# Calculated values of bulk modulus, volume per atom, c-axis Drude plasma energy and formation energy across crystals of space group P-3m1

Using r2SCAN as implemented in the unnamed code, we computed the bulk modulus, volume per atom, c-axis Drude plasma energy and formation energy of 16 crystals of space group P-3m1. The table below summarizes these values.

| crystal | bulk modulus (GPa) | volume per atom (Å³) | c-axis Drude plasma energy (eV) | formation energy (eV/atom) |
|---|---|---|---|---|
| CuAgSb2 | 78 | 21.6 | 5.99 | 0.08 |
| AgAuSn2 | 72 | 23.2 | 6.05 | −0.05 |
| TaMo2 | 250 | 16.3 | 7.69 | −0.12 |
| VWC2 | 337 | 9.9 | 4.96 | −0.15 |
| AlCu2Pt | 170 | 13.4 | 4.39 | −0.17 |
| CaAl2Ga2 | 51 | 22.4 | 3.66 | −0.23 |
| SrAl2Ga2 | 48 | 24.0 | 3.90 | −0.24 |
| TaVC2 | 295 | 10.6 | 5.18 | −0.33 |
| Hf2TiSi3 | 119 | 18.2 | 2.90 | −0.55 |
| PdPtSn2 | 129 | 20.2 | 5.32 | −0.56 |
| TaNbC | 253 | 14.0 | 3.57 | −0.67 |
| Hf2TaC3 | 277 | 12.0 | 5.04 | −1.04 |
| Hf2TiC3 | 247 | 11.7 | 3.77 | −1.07 |
| Hf2TaC2N | 283 | 11.7 | 4.02 | −1.33 |
| KTiS2 | 61 | 20.7 | 0.54 | −1.56 |
| Hf2CO | 220 | 12.2 | 3.56 | −1.87 |

Among these crystals, TaMo2 has the highest c-axis Drude plasma energy at 7.69 eV, while KTiS2 has the lowest at 0.54 eV. The c-axis Drude plasma energy and the formation energy largely move together, so a higher c-axis Drude plasma energy mostly comes with a higher formation energy. An exception is Hf2TaC3: its c-axis Drude plasma energy is higher than that of CaAl2Ga2 (5.04 eV against 3.66 eV), yet its formation energy is lower (−1.04 eV/atom against −0.23 eV/atom). The same kind of exception also appears for Hf2TaC2N and Hf2TiSi3, where the higher c-axis Drude plasma energy belongs to Hf2TaC2N (4.02 eV against 2.90 eV) and yet the formation energy of Hf2TaC2N is lower, at −1.33 eV/atom compared with −0.55 eV/atom for Hf2TiSi3. The 3 crystals that contain titanium have a mean c-axis Drude plasma energy of 2.40 eV, while the others average 4.87 eV. The c-axis Drude plasma energy of TaNbC (3.57 eV) is close to that of Hf2CO (3.56 eV), whereas their formation energy is clearly different (−0.67 eV/atom and −1.87 eV/atom).